**Calculated shear modulus, Poisson's ratio and maximum zone-centre phonon frequency without LO shift for crystals of four elements**

This data set lists the shear modulus, Poisson's ratio and maximum zone-centre phonon frequency without LO shift of 14 crystals of four elements, all calculated with MACE-MPA-0 in MACE 0.3.16.

```
crystal	shear modulus (GPa)	Poisson's ratio	max. phonon at Γ, no LO shift (cm⁻¹)
Co2NiPtSi8 (C2/m)	47.3	0.37	358
TaNbSiC (R3m)	52.5	0.36	553
Cd2Hg2TeS3 (P3m1)	13.7	0.35	256
Zn3CdHg2Se6 (Cm)	16.7	0.34	192
MgZn2HgS4 (P3m1)	21.4	0.34	358
Ti2CoAuGe2 (Pmn2_1)	62.1	0.33	268
HfNb2NiSi4 (Pm)	72.5	0.33	428
In3SbAsP (Cm)	20.0	0.32	299
YTiAl2O6 (R3)	82.7	0.30	686
YScSi2O7 (C2)	63.6	0.30	1014
MgTi2ZnO6 (Cm)	48.7	0.30	803
AlGa3SbAs3 (Cm)	29.4	0.29	318
Sr2HfSnO6 (C2/m)	81.0	0.27	734
MnGe3TeSe3 (P4/mmm)	33.1	0.27	168
```

In most cases, a crystal whose maximum zone-centre phonon frequency without LO shift is higher also has a shear modulus that is higher, although there are exceptions. MgTi2ZnO6 and HfNb2NiSi4 go against this tendency. The maximum zone-centre phonon frequency without LO shift of MgTi2ZnO6 (803 cm⁻¹) is higher than that of HfNb2NiSi4 (428 cm⁻¹), yet its shear modulus (48.7 GPa) is lower than the shear modulus of HfNb2NiSi4 (72.5 GPa). A further exception is MgZn2HgS4 compared with Ti2CoAuGe2: MgZn2HgS4 has the higher maximum zone-centre phonon frequency without LO shift (358 cm⁻¹ against 268 cm⁻¹), yet its shear modulus of 21.4 GPa is lower than the 62.1 GPa found for Ti2CoAuGe2. YScSi2O7 has the highest maximum zone-centre phonon frequency without LO shift in this set, 1014 cm⁻¹, while MnGe3TeSe3 has the lowest, 168 cm⁻¹. Among the crystals, 4 contain oxygen. Their mean maximum zone-centre phonon frequency without LO shift is 809 cm⁻¹, compared with 320 cm⁻¹ for the others.